Here we compare 17 point defects in crystals that contain iridium. We calculate their substitution energy and density of states near the Fermi level with r2SCAN, using the unnamed code.

```
crystal    crystal structure                      defect  substitution energy (eV)  DOS within 0.4 eV of the Fermi level (states/eV per atom)
BaIn9Ir2              P6/mmm  Ru-doped, cell of 24 atoms                     0.330                                                      0.213
IrGe4                 P3_121  Ru-doped, cell of 30 atoms                     0.426                                                      0.233
TaIrO4                Pmn2_1   V-doped, cell of 24 atoms                    -0.116                                                      0.253
LaIrGe3                 I4mm  As-doped, cell of 25 atoms                    -0.259                                                      0.297
LaIrSi3                 I4mm  Ag-doped, cell of 25 atoms                     2.877                                                      0.308
Al3Ir               P6_3/mmc  Mo-doped, cell of 48 atoms                     0.092                                                      0.313
TiIrO4                  Cmmm  In-doped, cell of 24 atoms                    -1.910                                                      0.353
Ir5Sn7                  I4mm  Ga-doped, cell of 36 atoms                     0.010                                                      0.371
ThIr3B2               P6/mmm  Ru-doped, cell of 36 atoms                     0.239                                                      0.380
Ga3In5Ir4              P-43m  Ge-doped, cell of 24 atoms                     0.343                                                      0.439
IrO2                P4_2/mnm  Ca-doped, cell of 24 atoms                    -3.074                                                      0.523
VIr3              Cu3Au type  Nb-doped, cell of 32 atoms                    -0.406                                                      0.553
TiIr3             Cu3Au type   V-doped, cell of 32 atoms                     0.889                                                      0.666
Nb3Ir                  Pm-3n  Pd-doped, cell of 32 atoms                     1.291                                                      0.708
CrIr3             Cu3Au type   V-doped, cell of 32 atoms                    -0.984                                                      0.711
Ir                       fcc  Nb-doped, cell of 36 atoms                    -2.211                                                      0.879
VIr                   P4/mmm   W-doped, cell of 32 atoms                     0.606                                                      0.972
```

W-doped VIr has the highest density of states near the Fermi level in the table, 0.972 states/eV per atom, and Ru-doped BaIn9Ir2 has the lowest density of states near the Fermi level, 0.213 states/eV per atom. Across the table, the density of states near the Fermi level and the substitution energy vary without a clear pattern between them.